## Crystals that contain carbon, calculated formation energy, density and volume per atom

Calculated formation energy, density and volume per atom for 13 crystals that contain carbon. Method PBEsol, program GPAW. The mean atomic mass needs no calculation and is given from the formula.

```
crystal      structure  formation energy (eV/atom)  density (g/cm³)  mean atomic mass (u)  volume per atom (Å³)
Hf2CN             R-3m                     -1.5045            13.36                 95.75                  11.9
TiWCN           P4/mmm                     -0.6893            10.89                 64.43                   9.8
Ti3Ta3Si2C4       P3m1                     -0.7786             8.95                 65.89                  12.2
Ge2Pb5C3          P3m1                      1.0649             8.93                121.73                  22.6
Sn5PbC6           P3m1                      0.8612             7.45                 72.73                  16.2
Ge2Sn5C3          P3m1                      0.6328             6.40                 77.48                  20.1
TiV2C             Cmcm                     -0.4229             5.96                 40.44                  11.3
SrCu4CS          P-6m2                      0.4749             5.47                 55.12                  16.7
TiVC2           P4/mmm                     -0.6846             5.46                 30.71                   9.3
Ti4CN2           I-4m2                     -1.4191             5.08                 33.07                  10.8
Si3Sn2C3            Cm                      0.4761             4.90                 44.71                  15.1
Si5Ge6C           P3m1                      0.2423             4.10                 49.02                  19.9
Ti2Si3C5          P3m1                     -0.1420             3.51                 24.00                  11.4
```

In most rows a larger volume per atom goes with a higher formation energy. Hf2CN and TiVC2 go against the trend. Volume per atom: 11.9 Å³ and 9.3 Å³. Formation energy: -1.5045 eV/atom and -0.6846 eV/atom, so the formation energy of Hf2CN is lower. One more deviation concerns Ti3Ta3Si2C4 and TiV2C. Of the two, Ti3Ta3Si2C4 has the larger volume per atom, 12.2 Å³ to 11.3 Å³. Its formation energy (-0.7786 eV/atom) is nevertheless lower than that of TiV2C (-0.4229 eV/atom).